Computed effective electron mass and band gap across crystals that contain sodium

For this exercise we computed the effective electron mass and band gap of 7 crystals that contain sodium with revTPSS, using VASP 6.6.1, and collected the results in the following table. All calculations start from structures that were relaxed with PBEsol in a previous step. The column with the mean atomic mass is derived from the formula and does not come from the calculations.

| crystal | mean atomic mass (u) | electron mass (mₑ) | band gap (eV) |
|---|---|---|---|
| NaLi7O4 (Cm) | 11 | 0.6 | 4.32 |
| CsNaH2 (R-3m) | 39 | 0.5 | 2.54 |
| Na2TeO4 (Cmcm) | 34 | 0.5 | 2.49 |
| Na6AsPSe4S4 (P1) | 43 | 0.5 | 1.21 |
| Na3PSe4 (P-42_1c) | 52 | 0.5 | 1.20 |
| Na3AsSe2S2 (P2_1) | 46 | 0.5 | 0.99 |
| Na6AsPSe8 (P-4) | 55 | 0.5 | 0.82 |

If you plot the mean atomic mass against the band gap, most points follow a falling trend, so a larger band gap usually means a lower mean atomic mass. Not every pair follows the trend. Compare CsNaH2 and Na2TeO4: the band gap is 2.54 eV for CsNaH2 and 2.49 eV for Na2TeO4, while the mean atomic mass is 39 u and 34 u, so here the mean atomic mass is higher for the crystal whose band gap is larger. Averaged over the 4 crystals that contain selenium, the band gap comes to 1.05 eV, compared with 3.12 eV for the rest of the table.

The calculations cannot tell us whether each of these crystals can be made, and a few of them exist only on paper.